Each row holds one of 15 crystals of space group Imm2. The columns give the transverse speed of sound and volume per atom, calculated with PET-MAD-S 1.6 in UPET 0.3.1.

```
crystal       transverse speed of sound (km/s)  volume per atom (Å³)
In5SbAs2P2                                 2.2                  28.5
Si2Ge2SnC                                  3.6                  19.1
BeCd2SeS2                                  2.3                  22.1
Zn2BeS3                                    3.5                  17.7
GeSn5C4                                    3.1                  17.9
TaNbC2                                     2.9                  11.6
Ge3Sn2C                                    2.5                  22.1
Ga2InSbP2                                  2.6                  24.4
Nb2AsP                                     3.6                  16.8
Ga5SbAs2P2                                 2.9                  22.8
Ga2BP3                                     4.3                  17.0
Al2In3Sb3As2                               2.3                  29.8
Al5SbAs2P2                                 3.4                  23.1
Al5SbP4                                    3.8                  22.1
Zn3Cd2TeSe4                                2.0                  26.2
```

As a rule, a higher transverse speed of sound comes with a smaller volume per atom. The trend is clear but not strict. Al5SbP4 and TaNbC2 form an exception. The transverse speed of sound of Al5SbP4 is 3.8 km/s, against 2.9 km/s for TaNbC2. The volume per atom of Al5SbP4 is 22.1 Å³, which is larger than the 11.6 Å³ of TaNbC2. The transverse speed of sound ranges from 2.0 km/s for Zn3Cd2TeSe4 to 4.3 km/s for Ga2BP3. The mean transverse speed of sound is 2.4 km/s for the 3 crystals that contain indium. It is 3.2 km/s for the remaining crystals. In the series Al5SbAs2P2 3.4 km/s, Ga5SbAs2P2 2.9 km/s, In5SbAs2P2 2.2 km/s, only one element changes, moving down its group. The transverse speed of sound decreases every time. Whether all of these crystals can be produced is not settled by these calculations. Some are known only as computed structures.